# Calculated bulk modulus, density of states near the Fermi level and density of crystals of space group Pm-3m

The table covers 11 crystals of space group Pm-3m. Its columns give the bulk modulus, density of states near the Fermi level and density, as calculated with LDA in GPAW.

```json
[
  {"crystal": "S", "bulk modulus (GPa)": 103.7, "DOS within 0.2 eV of the Fermi level (states/eV per atom)": 0.44, "density (g/cm³)": 3.3},
  {"crystal": "YB6", "bulk modulus (GPa)": 186.6, "DOS within 0.2 eV of the Fermi level (states/eV per atom)": 0.12, "density (g/cm³)": 3.9},
  {"crystal": "LaB6", "bulk modulus (GPa)": 190.2, "DOS within 0.2 eV of the Fermi level (states/eV per atom)": 0.13, "density (g/cm³)": 4.9},
  {"crystal": "Sc3InC", "bulk modulus (GPa)": 113.6, "DOS within 0.2 eV of the Fermi level (states/eV per atom)": 0.15, "density (g/cm³)": 4.9},
  {"crystal": "LuB6", "bulk modulus (GPa)": 187.8, "DOS within 0.2 eV of the Fermi level (states/eV per atom)": 0.11, "density (g/cm³)": 6.1},
  {"crystal": "Se", "bulk modulus (GPa)": 87.8, "DOS within 0.2 eV of the Fermi level (states/eV per atom)": 0.46, "density (g/cm³)": 6.2},
  {"crystal": "Ti3InC", "bulk modulus (GPa)": 171.8, "DOS within 0.2 eV of the Fermi level (states/eV per atom)": 0.67, "density (g/cm³)": 6.2},
  {"crystal": "ScAg3C", "bulk modulus (GPa)": 139.2, "DOS within 0.2 eV of the Fermi level (states/eV per atom)": 0.82, "density (g/cm³)": 8.2},
  {"crystal": "YAg3C", "bulk modulus (GPa)": 131.7, "DOS within 0.2 eV of the Fermi level (states/eV per atom)": 0.73, "density (g/cm³)": 8.7},
  {"crystal": "HfAg3C", "bulk modulus (GPa)": 161.4, "DOS within 0.2 eV of the Fermi level (states/eV per atom)": 0.93, "density (g/cm³)": 11.1},
  {"crystal": "Ta3InC", "bulk modulus (GPa)": 224.0, "DOS within 0.2 eV of the Fermi level (states/eV per atom)": 1.32, "density (g/cm³)": 14.3}
]
```

Ta3InC has the highest density of states near the Fermi level in the table (1.32 states/eV per atom). The lowest belongs to LuB6 (0.11 states/eV per atom). Crystals with a higher density of states near the Fermi level mostly have a higher density as well. Compare S and LuB6. The density of states near the Fermi level is 0.44 states/eV per atom for S and 0.11 states/eV per atom for LuB6. The density is 3.3 g/cm³ for S and 6.1 g/cm³ for LuB6. So S has the higher density of states near the Fermi level but the lower density. Averaged over the 3 crystals that contain boron, the density of states near the Fermi level is 0.12 states/eV per atom. Averaged over the others, it is 0.69 states/eV per atom.